# Values of electron affinity and minimum direct gap in a set of films with (0001) faces

All entries in the table come from r2SCAN calculations in VASP 6.6.1 and give the electron affinity and minimum direct gap of 6 films with (0001) faces. Before the property calculations, each structure was relaxed with LDA.

| crystal | crystal structure | film | electron affinity (eV) | minimum direct gap (eV) |
|---|---|---|---|---|
| K3P(0001) | P6_3/mmc | 19.4 Å | 1.408 | 0.81 |
| MgSnO3(0001) | R-3 | 18.6 Å | 2.566 | 3.86 |
| Si3N4(0001) | P6_3/m | 5.8 Å | 3.594 | 2.76 |
| Si15Sb2N18(0001) | – | 7 Å, Sb at the surface | 3.626 | 1.81 |
| GeO2(0001) | P3_121 | 9.4 Å | 4.942 | 3.56 |
| GeS2(0001) | P3_221 | 9.2 Å | 5.252 | 1.79 |

Within these crystals, the minimum direct gap gives little guide to the electron affinity. For Si15Sb2N18(0001) and GeS2(0001), the minimum direct gap is almost the same, 1.81 eV and 1.79 eV, whereas the electron affinity is clearly different, 3.626 eV and 5.252 eV.